### Band gap, mean nearest-neighbour distance and Fermi velocity of crystals of two elements

Calculated data: band gap, mean nearest-neighbour distance and Fermi velocity of 14 crystals of two elements. Method: r2SCAN+D3(BJ). Program: VASP. The mean atomic mass is not a calculated result. It follows from the formula.

| crystal | band gap (eV) | mean nearest-neighbour distance (Å) | mean Fermi velocity (×10⁵ m/s) | mean atomic mass (u) |
|---|---|---|---|---|
| LiC (rock salt) | 0.00 | 2.11 | 5.6 | 9 |
| CuS (Pmmn) | 0.00 | 2.25 | 4.3 | 48 |
| VS2 (CdI2 type) | 0.00 | 2.34 | 3.1 | 38 |
| HgF (zinc blende) | 0.00 | 2.40 | 6.3 | 110 |
| Ca2N (R-3m) | 0.00 | 2.42 | 5.1 | 31 |
| GeSe2 (R-3m) | 0.00 | 2.55 | 3.1 | 77 |
| AsS (NiAs type) | 0.00 | 2.67 | 9.4 | 53 |
| YCl (zinc blende) | 0.00 | 2.68 | 2.0 | 62 |
| GaSe (NiAs type) | 0.00 | 2.74 | 8.7 | 74 |
| NbTe2 (R3m) | 0.00 | 2.79 | 2.6 | 116 |
| SnAs (rock salt) | 0.00 | 2.85 | 15.5 | 97 |
| SnSb (rock salt) | 0.00 | 3.05 | 15.0 | 120 |
| La3Al (Cu3Au type) | 0.00 | 3.50 | 3.3 | 111 |
| La3In (Cu3Au type) | 0.00 | 3.56 | 3.0 | 133 |

A larger mean nearest-neighbour distance mostly goes with a higher mean atomic mass in this table. Compare YCl with HgF. YCl has the larger mean nearest-neighbour distance (2.68 Å against 2.40 Å), but its mean atomic mass is lower (62 u against 110 u).

Ca2N against CuS is likewise an exception. Mean nearest-neighbour distance: 2.42 Å for Ca2N, 2.25 Å for CuS. Mean atomic mass: 31 u for Ca2N, 48 u for CuS. So Ca2N has the larger mean nearest-neighbour distance but the lower mean atomic mass. Mean nearest-neighbour distance ranges from 2.11 Å for LiC to 3.56 Å for La3In. For HgF and Ca2N, the mean nearest-neighbour distance is close (2.40 Å, 2.42 Å). The mean atomic mass is 110 u for HgF and 31 u for Ca2N.